Crystals that contain vanadium and their calculated degree of spin polarisation near the Fermi level and net spin moment per atom

The table below lists the degree of spin polarisation near the Fermi level and net spin moment per atom of 8 crystals that contain vanadium, calculated with LDA in SIESTA. The crystal structures used in these calculations had previously been relaxed with PBEsol.

```
crystal      structure  degree of spin polarisation (%)  net moment per atom (μB)
RbVCuN2          P-4m2                              0.9                       0.1
V2MnSi         Heusler                             33.5                       0.1
Zr2VRu3Si3        Amm2                              4.4                       0.1
Zr2VN3            Immm                             22.8                       0.1
VW4N5             I4/m                             54.8                       0.2
HfVCu2O4        P4/mmm                             44.6                       0.3
VPd3        Cu3Au type                             90.6                       0.3
VPt3        Cu3Au type                             73.6                       0.3
```

In most cases, a higher degree of spin polarisation near the Fermi level is accompanied by a larger net spin moment per atom. VW4N5 departs from this tendency: its degree of spin polarisation near the Fermi level is higher than that of HfVCu2O4 (54.8 % against 44.6 %), yet its net spin moment per atom is smaller (0.2 μB against 0.3 μB). It should be borne in mind that these calculations cannot show whether every crystal considered here can be made. Some are known only as hypothetical structures.